The table below lists the bulk modulus, longitudinal speed of sound and Poisson's ratio of 14 crystals of space group Amm2 that contain germanium, all calculated with PET-OMat-S in UPET 0.3.1.

| crystal | bulk modulus (GPa) | longitudinal speed of sound (km/s) | Poisson's ratio |
|---|---|---|---|
| Pd5IrSi2Ge | 167.95 | 4.67 | 0.37 |
| ZrWSi2Ge2 | 136.20 | 5.62 | 0.22 |
| Cu4Hg2GeSnS8 | 63.81 | 4.20 | 0.33 |
| Ca2AuGe | 43.98 | 3.63 | 0.27 |
| Si5Ge3 | 73.82 | 6.51 | 0.20 |
| W3MoSi7Ge | 205.46 | 6.69 | 0.20 |
| Ta2Co4Si3Ge | 197.70 | 5.63 | 0.32 |
| Si5GeSn2 | 65.64 | 5.61 | 0.24 |
| Ti3Co2PtSi2Ge | 171.64 | 6.03 | 0.29 |
| Pd2Pt4Ge3 | 169.82 | 3.88 | 0.41 |
| Ti3CoPt2Si2Ge | 174.20 | 5.54 | 0.30 |
| Pd5PtGe3 | 151.26 | 4.22 | 0.39 |
| Pd5RuGe3 | 155.31 | 4.47 | 0.39 |
| ZrSiGe2 | 83.83 | 5.08 | 0.30 |

There is a general tendency for the Poisson's ratio to be lower where the longitudinal speed of sound is higher, with some exceptions. This does not hold for Pd5IrSi2Ge and Ca2AuGe: the longitudinal speed of sound of Pd5IrSi2Ge is higher (4.67 km/s compared with 3.63 km/s), but its Poisson's ratio is higher, 0.37 against 0.27. Despite a very similar longitudinal speed of sound, 5.62 km/s and 5.63 km/s, the Poisson's ratio of ZrWSi2Ge2 (0.22) is clearly different from that of Ta2Co4Si3Ge (0.32).